Below are PET-OMat-S values of elastic constant C33, lattice parameter c and Young's modulus for 7 crystals of space group R-3 that contain fluorine, obtained with UPET 0.3.1.

| crystal | C33 (GPa) | c (Å) | Young's modulus (GPa) |
|---|---|---|---|
| PdPtF6 | 70 | 14.40 | 46 |
| Li3CoF6 | 73 | 10.03 | 58 |
| NiWF6 | 68 | 14.11 | 48 |
| NiPtF6 | 88 | 13.79 | 66 |
| MnPtF6 | 60 | 14.22 | 44 |
| MnWF6 | 41 | 14.44 | 31 |
| ZnPtF6 | 80 | 13.90 | 57 |

A higher elastic constant C33 tends to go with a higher Young's modulus. PdPtF6 and NiWF6 run against this trend. The elastic constant C33 of PdPtF6 is higher (70 GPa against 68 GPa), but its Young's modulus is lower (46 GPa against 48 GPa).